Minimum optical phonon frequency and elastic constant C13 of crystals that contain thallium

The minimum optical phonon frequency and elastic constant C13 of 9 crystals that contain thallium were calculated with PET-OMat-S, using UPET, and are given in the table.

```
crystal     structure  min. optical phonon at Γ (cm⁻¹)  C13 (GPa)
Rb2AlTlCl6     P4/mmm                             -284        4.5
MgTl2C2         P-3m1                               36       27.4
Mn2GaTlCo4       R-3m                               99       76.1
Ti3V3Tl2C2      P-4m2                               86      107.4
TlMo6Te8          R-3                               31       14.4
GaTlBi2          P3m1                               18       17.6
Ga2TlAs3        I-4m2                               37       41.2
ZrTlCuN2        P-4m2                               35       25.9
LuMgIn3Tl3      P-4m2                               36       29.6
```

The elastic constant C13 of Ti3V3Tl2C2, 107.4 GPa, is the highest in the table. That of Rb2AlTlCl6, 4.5 GPa, is the lowest. A higher elastic constant C13 generally goes with a higher minimum optical phonon frequency here, though not in every case. Compare Ti3V3Tl2C2 and Mn2GaTlCo4. Ti3V3Tl2C2 has a higher elastic constant C13 (107.4 GPa vs 76.1 GPa), but its minimum optical phonon frequency is lower: 86 cm⁻¹ vs 99 cm⁻¹. Negative frequencies in the table stand for imaginary modes, so the structure is not stable in this form.